# The band gaps of crystals with the cubic perovskite structure as calculated

Using GPAW 26.7.0 with RPBE, the band gaps were calculated for 6 crystals with the cubic perovskite structure, and the table below presents them side by side. It should be kept in mind that the geometries come from a prior relaxation with PBE. Mean atomic mass is included for comparison, but it comes from the formula and not from the calculations.

```
crystal  band gap (eV)  mean atomic mass (u)
LaAlO3           3.556                    43
BaSnO3           0.462                    61
CaTiO3           1.947                    27
KNbO3            1.542                    36
BaTiO3           1.784                    47
SrSnO3           1.087                    51
```

Of all the crystals in the table, LaAlO3 has the largest band gap, at 3.556 eV, whereas BaSnO3 has the smallest band gap, at 0.462 eV. Crystals with a higher mean atomic mass tend to have a smaller band gap, although this is a tendency rather than a strict rule. A counterexample is provided by LaAlO3, whose mean atomic mass of 43 u is higher than the 27 u of CaTiO3, while its band gap (3.556 eV) is nevertheless larger than the 1.947 eV of CaTiO3.

When band gaps are calculated with RPBE, they are usually smaller than the measured gaps.